Calculated change in volume per atom and distance to the site's neighbours for point defects in crystals that contain rhenium

The values in the following table are change in volume per atom and distance to the site's neighbours for 6 point defects in crystals that contain rhenium, all computed with r2SCAN+D3(BJ) in VASP 6.6.1.

| crystal | crystal structure | defect | change in volume (%) | mean distance to neighbours (Å) |
|---|---|---|---|---|
| NbReW2S8 | Pmm2 | Mo-doped, cell of 24 atoms | -0.1 | 2.4121 |
| ReWMo2Se8 | Imm2 | 12.5% P | -4.0 | 2.4091 |
| ReMo3S8 | Pmm2 | 6.25% As | 0.7 | 2.5382 |
| ReWMo2S8 | Pmm2 | 6.25% P | -1.5 | 2.4271 |
| TaReMo2S8 | Pmm2 | Cl-doped, cell of 24 atoms | 0.5 | 2.4968 |
| ReW2MoSe8 | Pmm2 | P-doped, cell of 24 atoms | -2.1 | 2.4167 |

- The distance to the site's neighbours is largest for ReMo3S8 with 6.25% As, with 2.5382 Å, and smallest for ReWMo2Se8 with 12.5% P, with 2.4091 Å.
- On the whole, the change in volume per atom rises with the distance to the site's neighbours: where the distance to the site's neighbours is larger, the change in volume per atom is mostly larger too.
- Compare ReWMo2S8 with 6.25% P and Mo-doped NbReW2S8: distance to the site's neighbours 2.4271 Å and 2.4121 Å, change in volume per atom -1.5 % and -0.1 %. Here the crystal with the larger distance to the site's neighbours has the smaller change in volume per atom, against the trend.
- The distance to the site's neighbours hardly separates Mo-doped NbReW2S8 (2.4121 Å) from ReWMo2Se8 with 12.5% P (2.4091 Å), while the change in volume per atom does: -0.1 % compared with -4.0 %.